### Crystals with the fcc structure, density of states near the Fermi level, lattice parameter a and Fermi velocity from calculation

The table lists the density of states near the Fermi level, lattice parameter a and Fermi velocity of 8 crystals with the fcc structure, calculated with PBEsol+SOC in VASP.

```
crystal  DOS within 0.2 eV of the Fermi level (states/eV per atom)  a (Å)  mean Fermi velocity (×10⁵ m/s)
W                                                             1.00   4.00                            4.74
Ta                                                            1.29   4.17                            5.37
Ir                                                            0.91   3.84                            7.37
Li                                                            0.50   4.31                            7.93
Cu                                                            0.30   3.57                           10.96
Pb                                                            0.51   4.94                           13.35
Ag                                                            0.26   4.05                           14.12
Al                                                            0.41   4.01                           14.46
```

- The density of states near the Fermi level of Ta, 1.29 states/eV per atom, is the maximum of the set. The minimum, 0.26 states/eV per atom, belongs to Ag.
- Crystals with a higher Fermi velocity tend to have a lower density of states near the Fermi level.
- Ta deviates from this trend: its Fermi velocity (5.37 ×10⁵ m/s) exceeds that of W (4.74 ×10⁵ m/s), yet its density of states near the Fermi level (1.29 states/eV per atom) is higher than that of W (1.00 states/eV per atom).